# Crystals that contain beryllium, calculated minimum direct gaps

The table lists minimum direct gaps for 7 crystals that contain beryllium, calculated with r2SCANh in VASP 6.6.1. Atomic positions and cells were first relaxed with r2SCAN. The mean atomic mass follows directly from the composition and was not calculated.

```
crystal     structure  mean atomic mass (u)  minimum direct gap (eV)
Be2GeSnSb4        I-4                 87.05                     0.86
Be2GeSnAs4        I-4                 63.63                     1.68
LiBeSb         P6_3mc                 45.90                     1.85
BeTeO4            I-4                 33.43                     4.67
BeSeO4            I-4                 25.33                     6.51
BeSO4             I-4                 17.51                     9.01
BeO         rock salt                 12.51                    10.65
```

Minimum direct gap ranges from 0.86 eV for Be2GeSnSb4 to 10.65 eV for BeO. The minimum direct gap and the mean atomic mass put the crystals in strictly opposite orders. Split by whether they contain oxygen, the crystals give mean minimum direct gap values of 7.71 eV (4 crystals) and 1.46 eV (the rest). Replacing one element by the next in its group lowers the minimum direct gap at each step: BeSO4 9.01 eV, BeSeO4 6.51 eV, BeTeO4 4.67 eV.